Crystals of space group P-3m1 that contain tellurium: calculated elastic constant C44 and lattice parameter a

The table below summarises the elastic constant C44 and lattice parameter a of 7 crystals of space group P-3m1 that contain tellurium. All values were obtained from PET-OMat-S+D3(BJ) calculations performed in UPET 0.3.1.

| crystal | C44 (GPa) | a (Å) |
|---|---|---|
| Cd2Sb2Te5 | 24.73 | 4.314 |
| Bi3Te2Se | 28.40 | 4.365 |
| Mg2In2Te2Se3 | 18.54 | 4.153 |
| Bi3Te2S | 23.48 | 4.330 |
| SnBi2Sb2Te7 | 29.10 | 4.376 |
| Bi3TeSe2 | 27.11 | 4.295 |
| Ga2TeSe | 8.97 | 3.940 |

In broad terms, the lattice parameter a tends to be larger where the elastic constant C44 is higher. Comparing Bi3TeSe2 with Bi3Te2S illustrates a departure from the trend. With an elastic constant C44 of 27.11 GPa against 23.48 GPa, Bi3TeSe2 might be expected to follow the pattern, yet its lattice parameter a of 4.295 Å is smaller than the 4.330 Å found for Bi3Te2S.